## Computed net spin moments per atom for crystals of space group C2/m

We calculated the net spin moments per atom of 19 crystals of space group C2/m with PBEsol as implemented in SIESTA, and the table that follows reports the values obtained. The geometries entering the calculations had been obtained earlier by relaxation with PBE. Unlike the other columns, the mean atomic mass was not calculated but derived from the formula of each crystal.

```
crystal    net moment per atom (μB)  mean atomic mass (u)
VO2                           0.333                 27.65
TaNbV2O8                      0.324                 41.98
CuCrO2                        0.000                 36.88
Na2MnFeF6                     0.900                 27.08
Ni5Au2                        0.398                 98.20
Ni5Pt                         0.599                 81.42
CoNiPd2O4                     0.092                 49.31
FeNi2Pt                       1.138                 92.08
FeNi5O6                       1.082                 37.11
MgNiPd2O4                     0.000                 44.98
CrPdO2                        0.000                 47.60
Ni3Pt                         0.598                 92.79
MnRu3O8                       0.149                 40.51
Cr3Se4                        1.428                 67.41
CoNi2Pt                       0.875                 92.85
VCrSe2                        0.000                 65.22
CrPtO2                        0.000                 69.77
Nb2VWO8                       0.176                 45.72
MnNiPd2O4                     0.547                 48.81
```

Across this table, the mean atomic mass and the net spin moment per atom show no clear relation to each other. The mean net spin moment per atom amounts to 1.040 μB among the 3 crystals that contain iron and to 0.345 μB among the remaining ones.